### Crystals of two elements, calculated volume per atom and minimum direct gap

The following table contains calculated volume per atom and minimum direct gap for 8 crystals of two elements. The calculations used PBE+D3 as implemented in VASP.

| crystal | volume per atom (Å³) | minimum direct gap (eV) |
|---|---|---|
| CdBr2 (R-3m) | 29.504 | 2.902 |
| SrCl2 (fluorite) | 28.480 | 5.508 |
| Mg3As2 (Pn-3m) | 23.067 | 0.849 |
| SnO2 (P6_222) | 22.923 | 1.914 |
| ZnS (P6_3mc) | 19.497 | 2.182 |
| SiO2 (Ima2) | 17.976 | 5.889 |
| BeSe (zinc blende) | 16.995 | 4.375 |
| SnO2 (I4_1/amd) | 14.041 | 1.743 |

The volume per atom is largest for CdBr2, at 29.504 Å³, and smallest for SnO2 (I4_1/amd), at 14.041 Å³. No clear relation between the minimum direct gap and the volume per atom is apparent in the table. For the 3 crystals that contain oxygen, the volume per atom averages 18.313 Å³. The remaining crystals average 23.509 Å³.